For 10 crystals that contain gallium, minimum direct gap and density were calculated with PBE in Quantum ESPRESSO and are given in the table.

| crystal | minimum direct gap (eV) | density (g/cm³) |
|---|---|---|
| Al2GaP3 (P3m1) | 1.99 | 2.874 |
| BaLiGaF6 (P312) | 6.24 | 3.970 |
| Ga2PCl (Pmn2_1) | 0.57 | 4.059 |
| GaSbO4 (P3_121) | 2.23 | 4.330 |
| Y4GaN5 (R3m) | 1.29 | 4.800 |
| GaAl3N4 (Pm-3m) | 1.87 | 4.887 |
| Cs2GaAgF6 (Fm-3m) | 2.67 | 5.133 |
| Ga3AlN4 (P-43m) | 2.18 | 5.284 |
| AlGa5N6 (R3) | 2.10 | 5.495 |
| GaInCd2O5 (P6_3/mmc) | 0.30 | 6.435 |

Sorting by density gave no clear order in minimum direct gap. Of the crystals listed, BaLiGaF6 had the largest minimum direct gap, 6.24 eV, and GaInCd2O5 the smallest minimum direct gap, 0.30 eV.